Here we collect 8 crystals of three elements together with their bulk modulus, elastic constant C44, formation energy and elastic constant C11. Every value was calculated with PET-OMat-S, using UPET 0.3.1.

<table>
<tr><th>crystal</th><th>structure</th><th>bulk modulus (GPa)</th><th>C44 (GPa)</th><th>formation energy (eV/atom)</th><th>C11 (GPa)</th></tr>
<tr><td>TaRuN2</td><td>P6_3/mmc</td><td>329</td><td>184.85</td><td>-0.3599</td><td>496</td></tr>
<tr><td>Hf2TiC3</td><td>P-3m1</td><td>232</td><td>169.86</td><td>-0.9241</td><td>449</td></tr>
<tr><td>Al4InN5</td><td>R-3m</td><td>218</td><td>144.76</td><td>-0.8726</td><td>469</td></tr>
<tr><td>Ti6AlNi</td><td>Pm-3</td><td>113</td><td>35.14</td><td>-0.2057</td><td>200</td></tr>
<tr><td>NbMnAs2</td><td>P-3m1</td><td>102</td><td>133.10</td><td>-0.4048</td><td>150</td></tr>
<tr><td>MgSiAs2</td><td>P3m1</td><td>49</td><td>20.80</td><td>-0.1441</td><td>63</td></tr>
<tr><td>Ga2InSb3</td><td>I-4m2</td><td>40</td><td>30.15</td><td>-0.1190</td><td>73</td></tr>
<tr><td>ScAlBr6</td><td>R-3</td><td>24</td><td>26.27</td><td>-1.4433</td><td>43</td></tr>
</table>

The elastic constant C44 is highest for TaRuN2, at 184.85 GPa, and lowest for MgSiAs2, at 20.80 GPa. Crystals with a higher elastic constant C11 mostly have a higher elastic constant C44 as well. One exception: Al4InN5 has a higher elastic constant C11 than Hf2TiC3 (469 GPa against 449 GPa), while its elastic constant C44 is lower (144.76 GPa against 169.86 GPa).